Data on point defects in crystals that contain niobium: maximum gap near the Fermi level and distance to the site's neighbours

Listed here are 8 point defects in crystals that contain niobium with their maximum gap near the Fermi level and distance to the site's neighbours, all calculated with PBEsol using Quantum ESPRESSO.

```
crystal    crystal structure                      defect  max. gap near the Fermi level (eV)  mean distance to neighbours (Å)
NbS2I2                     –             8.33% Te, sheet                               0.887                             2.86
NbReS4                     –             16.7% Ta, sheet                               1.406                             2.43
K3Ta2NbO9             P4/mmm  Cl-doped, cell of 60 atoms                               1.700                             2.40
NbCu3S4                P-43m                     12.5% P                               1.446                             2.33
LiNbO3                  C2/m  Cd-doped, cell of 30 atoms                               3.305                             2.26
NaLiNb2O6                 R3  Zn-doped, cell of 40 atoms                               2.636                             2.19
Li2TaNbO6                 R3  Mo-doped, cell of 40 atoms                               2.489                             1.95
LiNbF6                   R-3  Ta-doped, cell of 32 atoms                               5.457                             1.91
```

The largest maximum gap near the Fermi level in the table belongs to Ta-doped LiNbF6, at 5.457 eV, and the smallest to NbS2I2 with 8.33% Te, at 0.887 eV. On the whole, a larger distance to the site's neighbours goes with a smaller maximum gap near the Fermi level. One departure from the tendency involves Cd-doped LiNbO3 and Mo-doped Li2TaNbO6. Although Cd-doped LiNbO3 has the larger distance to the site's neighbours of the two, at 2.26 Å against 1.95 Å, its maximum gap near the Fermi level of 3.305 eV is larger than the 2.489 eV of Mo-doped Li2TaNbO6. The 4 crystals that contain lithium have a mean maximum gap near the Fermi level of 3.472 eV, against 1.360 eV for the rest.